The 14 films that contain gallium in the following table are characterised by their band gap, mean nearest-neighbour distance and surface energy, each value being the result of a calculation with r2SCAN in VASP.

| crystal | crystal structure | film | band gap (eV) | mean nearest-neighbour distance (Å) | surface energy (J/m²) |
|---|---|---|---|---|---|
| Ga2AsN(11-20) | R3m | 3.6 Å | 2.39 | 1.992 | 0.228 |
| AlGa2Sb3(100) | Imm2 | 8.7 Å | 0.92 | 2.649 | 0.589 |
| AlGa3As3P(010) | Cm | 4.0 Å | 2.05 | 2.346 | 0.625 |
| Ga3AlAs4(11-20) | P3m1 | 8.0 Å | 1.76 | 2.422 | 0.661 |
| Ga3In2As4P(11-20) | R3m | 6.1 Å | 0.68 | 2.447 | 0.689 |
| Al3Ga2P5(010) | Cm | 3.9 Å | 2.47 | 2.277 | 0.786 |
| GaIn2AsP2(010) | Imm2 | 6.1 Å | 0.78 | 2.455 | 0.802 |
| AlGa2As2P(010) | Cm | 7.9 Å | 1.45 | 2.369 | 0.812 |
| GaIn2P3(010) | Imm2 | 6.1 Å | 0.91 | 2.446 | 0.832 |
| GaIn4As5(100) | I-4 | 14.2 Å | 1.00 | 2.592 | 0.888 |
| ZrGa2(010) | Cmmm | 12.8 Å | 0.00 | 2.786 | 1.264 |
| MgGaNi2(110) | Heusler | 8.3 Å | 0.00 | 2.483 | 1.304 |
| GaInO3(11-20) | R3c | 5.3 Å | 1.82 | 1.956 | 1.363 |
| GaAlN2(11-20) | P3m1 | 7.9 Å | 2.54 | 1.860 | 2.229 |

Of the crystals listed, ZrGa2(010) has the largest mean nearest-neighbour distance, 2.786 Å, and GaAlN2(11-20) the smallest, at 1.860 Å. The band gap and the mean nearest-neighbour distance tend to run in opposite directions: where the band gap is larger, the mean nearest-neighbour distance is mostly smaller. The tendency does not hold everywhere. Compared with Ga3In2As4P(11-20), AlGa2Sb3(100) has the larger band gap (0.92 eV against 0.68 eV) but a mean nearest-neighbour distance that is larger, 2.649 Å against 2.447 Å.